We calculated the bulk modulus, elastic constant C13, transverse speed of sound and volume per atom of 8 crystals of space group P4/mmm that contain ruthenium using PET-OMAD-S as implemented in UPET 0.3.1, and the results are collected in the following table.

| crystal | bulk modulus (GPa) | C13 (GPa) | transverse speed of sound (km/s) | volume per atom (Å³) |
|---|---|---|---|---|
| TiTa2Ru3 | 240.0 | 219 | 2.4 | 15.0 |
| ScHfRu2 | 164.0 | 86 | 2.6 | 16.1 |
| Ti2RuMo | 184.6 | 124 | 2.6 | 14.7 |
| Ti2TaNbRu4 | 228.8 | 191 | 2.6 | 14.8 |
| Ti2CuRu | 160.5 | 127 | 2.9 | 14.1 |
| Ti5Ru4W | 201.4 | 120 | 3.0 | 14.4 |
| TiRu6Mo | 272.2 | 219 | 3.3 | 13.8 |
| Al2CuRu | 159.5 | 111 | 3.5 | 13.0 |

The bulk modulus ranges from 159.5 GPa for Al2CuRu to 272.2 GPa for TiRu6Mo. A higher elastic constant C13 is mostly found in crystals whose bulk modulus is also higher. Not all pairs follow the trend. For Ti5Ru4W, the bulk modulus is higher than for Ti2CuRu (201.4 GPa against 160.5 GPa), while the elastic constant C13 of Ti5Ru4W (120 GPa) is lower than that of Ti2CuRu (127 GPa).